## Table of mean nearest-neighbour distance and minimum direct gap for crystals of space group P3m1

For 14 crystals of space group P3m1, the mean nearest-neighbour distance and minimum direct gap were calculated with LAK. The program used was VASP. The table below shows the results.

```
crystal     mean nearest-neighbour distance (Å)  minimum direct gap (eV)
SiC3                                       1.66                     3.96
ScBN2                                      1.70                     2.75
SiC                                        1.89                     3.78
Al2GaN3                                    1.90                     3.82
ScAl2N3                                    1.93                     3.60
InAlN2                                     1.96                     1.62
GeC                                        2.00                     3.67
TiC                                        2.06                     0.57
ScInBN3                                    2.12                     2.14
SnC                                        2.21                     1.27
SiGe7                                      2.48                     0.49
CdHg2S3                                    2.60                     0.38
ZnPb3Se2S2                                 2.70                     1.92
Cd2TeSe                                    2.76                     0.74
```

The minimum direct gap is largest for SiC3, at 3.96 eV, and smallest for CdHg2S3, at 0.38 eV. As a rule of thumb for this table, the larger the mean nearest-neighbour distance, the smaller the minimum direct gap. Not every pair of crystals follows it. ZnPb3Se2S2 and TiC do not follow this tendency. ZnPb3Se2S2 has the larger mean nearest-neighbour distance (2.70 Å against 2.06 Å), but its minimum direct gap is larger (1.92 eV against 0.57 eV). Al2GaN3 and ScBN2 break the tendency too. The mean nearest-neighbour distance of Al2GaN3 is larger, at 1.90 Å compared with 1.70 Å for ScBN2, but its minimum direct gap is larger, at 3.82 eV compared with 2.75 eV.